## Computed Fermi velocity, volume per atom and density of states near the Fermi level across crystals that contain germanium

The table lists Fermi velocity, volume per atom and density of states near the Fermi level for 6 crystals that contain germanium. All values were obtained from revPBE calculations in SIESTA.

| crystal | structure | mean Fermi velocity (×10⁵ m/s) | volume per atom (Å³) | DOS within 0.2 eV of the Fermi level (states/eV per atom) |
|---|---|---|---|---|
| Ni2AuGe | Heusler | 5.0 | 13.75 | 0.70 |
| TiTaSiGe | Cm | 4.4 | 16.35 | 0.50 |
| TiGe | P4/nmm | 4.2 | 17.22 | 0.65 |
| ScRuGe2 | Heusler | 4.1 | 16.58 | 0.59 |
| MoGe | WC type | 3.7 | 16.43 | 0.42 |
| TaGe | zinc blende | 3.6 | 25.46 | 0.86 |

Crystals with a larger volume per atom tend to have a lower Fermi velocity. For TiGe and MoGe, the trend is reversed: 17.22 Å³ against 16.43 Å³ in volume per atom, but 4.2 ×10⁵ m/s against 3.7 ×10⁵ m/s in Fermi velocity, so the Fermi velocity of TiGe is higher. With 25.46 Å³, the volume per atom of TaGe is the largest in the set. At the other end, Ni2AuGe has 13.75 Å³.